Crystals that contain hafnium, calculated mean nearest-neighbour distance, formation energy and Fermi velocity

The mean nearest-neighbour distance, formation energy and Fermi velocity of 11 crystals that contain hafnium in this table come from PBEsol calculations in VASP 6.6.1.

```
crystal  structure  mean nearest-neighbour distance (Å)  formation energy (eV/atom)  mean Fermi velocity (×10⁵ m/s)
Hf2NiIr     P4/mmm                                2.741                      −0.671                           3.624
ZrHfNO         R3m                                2.216                      −2.255                           7.051
HfSe     NiAs type                                2.700                      −1.199                           5.139
HfTi3         Imm2                                2.882                       0.034                           2.612
SrHfBr2      P-3m1                                2.920                      −0.811                           3.139
Hf2ZnSi     P4/mmm                                2.815                      −0.352                           4.952
HfVMn2     Heusler                                2.580                      −0.169                           3.666
YHf2          R-3m                                3.093                       0.123                           2.982
Hf2Ag       I4/mmm                                2.966                      −0.137                           4.717
HfCo2W      P4/mmm                                2.611                      −0.062                           2.987
Hf2VCo      P4/mmm                                2.725                      −0.147                           2.968
```

- A lower formation energy is mostly found in crystals whose Fermi velocity is higher.
- An exception: Hf2Ag has a higher Fermi velocity than SrHfBr2 (4.717 ×10⁵ m/s against 3.139 ×10⁵ m/s), while its formation energy is higher (−0.137 eV/atom against −0.811 eV/atom).
- The highest Fermi velocity belongs to ZrHfNO (7.051 ×10⁵ m/s), the lowest to HfTi3 (2.612 ×10⁵ m/s).